Each row of the table belongs to one of 19 crystals that contain tin and gives shear modulus and mean nearest-neighbour distance, calculated with PBE in GPAW.

| crystal | shear modulus (GPa) | mean nearest-neighbour distance (Å) |
|---|---|---|
| SnC3 (P-4m2) | 127 | 1.81 |
| SiSnC2 (P6_3mc) | 114 | 1.96 |
| Hf2GeSnO8 (Immm) | 99 | 2.00 |
| TiSnO4 (P-42_1m) | 94 | 1.98 |
| FeRu2Sn (Heusler) | 89 | 2.70 |
| MgSnO3 (cubic perovskite) | 71 | 2.17 |
| Si5Sn (P31m) | 51 | 2.40 |
| Si4GeSn (I-4m2) | 50 | 2.44 |
| Si3Sn (R3m) | 47 | 2.43 |
| Cd2SnO4 (Pbam) | 43 | 2.15 |
| BeSnAs2 (R3m) | 38 | 2.41 |
| Li2LaSn (Heusler) | 30 | 3.05 |
| SnPbSe2 (R-3m) | 28 | 3.05 |
| GeSn (Pmma) | 26 | 2.63 |
| GeSn2Te2Se (P3m1) | 20 | 2.94 |
| Ge2SnO6 (C2) | 16 | 1.80 |
| KInSn (half-Heusler) | 12 | 3.23 |
| CsRbSn2Br6 (P4/mmm) | 8 | 3.18 |
| Cs2SnI6 (Fm-3m) | 3 | 3.21 |

Crystals with a larger mean nearest-neighbour distance mostly have a lower shear modulus, though not without exceptions. Compare FeRu2Sn with Ge2SnO6: FeRu2Sn has the larger mean nearest-neighbour distance, 2.70 Å against 1.80 Å, and still its shear modulus (89 GPa) is higher than that of Ge2SnO6 (16 GPa).